This table collects calculated entropy at 298 K, elastic constant C12 and elastic constant C13 for 10 crystals of space group P3m1 that contain arsenic. The calculations were carried out in UPET with PET-OMAD-S.

```
crystal	entropy at 298 K (J/(K·mol of atoms))	C12 (GPa)	C13 (GPa)
Ga2BAs3	29	48	42.1
Al3As2P	26	48	38.6
Al4SbAs3	30	44	33.8
Al2InAs3	32	42	34.1
Al2GaAs3	30	42	33.7
Ga4SbAs3	36	40	27.8
Al2SbAs	31	40	31.3
Al4Sb3As	32	39	26.7
In2SbAs	43	35	26.8
Ga2SbAs	37	34	24.4
```

In2SbAs comes out with the highest entropy at 298 K in the table, 43 J/(K·mol of atoms), whilst Al3As2P has the lowest entropy at 298 K, 26 J/(K·mol of atoms). Broadly speaking, the entropy at 298 K falls as the elastic constant C12 rises, though there are some exceptions. One exception concerns Al2InAs3 and Al2SbAs. The elastic constant C12 is higher for Al2InAs3 (42 GPa) than for Al2SbAs (40 GPa), while the entropy at 298 K of Al2InAs3, at 32 J/(K·mol of atoms), is higher than that of Al2SbAs, at 31 J/(K·mol of atoms). In the series Al2SbAs 31 J/(K·mol of atoms), Ga2SbAs 37 J/(K·mol of atoms), In2SbAs 43 J/(K·mol of atoms), only one element changes, moving down its group, and the entropy at 298 K rises at each step. The 6 crystals that contain aluminium have a mean entropy at 298 K of 30 J/(K·mol of atoms), whereas the others have a mean of 36 J/(K·mol of atoms).